For 16 crystals that contain indium, we compute the bulk modulus and Debye temperature with PW91, using SIESTA, and collect the results in the table below.

| crystal | structure | bulk modulus (GPa) | elastic Debye temperature (K) |
|---|---|---|---|
| ScIn3 | Cu3Au type | 56 | 202.9 |
| AlIn3BiAs3 | Amm2 | 46 | 212.9 |
| LuGaIn2 | P4/mmm | 59 | 198.8 |
| AlInBi2 | Amm2 | 43 | 176.8 |
| ScInN2 | R-3m | 178 | 580.4 |
| Y2InN3 | P-3m1 | 154 | 495.4 |
| LuIn2Si | P4/mmm | 64 | 208.6 |
| Ba3In2Cl2O5 | I4/mmm | 64 | 282.6 |
| Sc2InN3 | P-3m1 | 184 | 644.8 |
| Li2InNi | F-43m | 62 | 305.8 |
| LuAlIn2 | P4/mmm | 61 | 229.1 |
| LuIn3 | Cu3Au type | 55 | 180.8 |
| InH2F | P4/mmm | 54 | 358.5 |
| YIn3 | Cu3Au type | 54 | 207.0 |
| YAlIn2N4 | Cmmm | 165 | 523.5 |
| LuIn2Ge | P4/mmm | 61 | 190.9 |

Crystals with a higher bulk modulus tend to have a higher Debye temperature as well. Compared with InH2F, LuIn2Si goes against the trend. It has a higher bulk modulus, 64 GPa instead of 54 GPa, and still its Debye temperature of 208.6 K is lower than the 358.5 K of InH2F. The bulk modulus ranges from 43 GPa for AlInBi2 up to 184 GPa for Sc2InN3. For the bulk modulus, we find a mean of 170 GPa among the 4 crystals that contain nitrogen and a mean of 57 GPa among the others.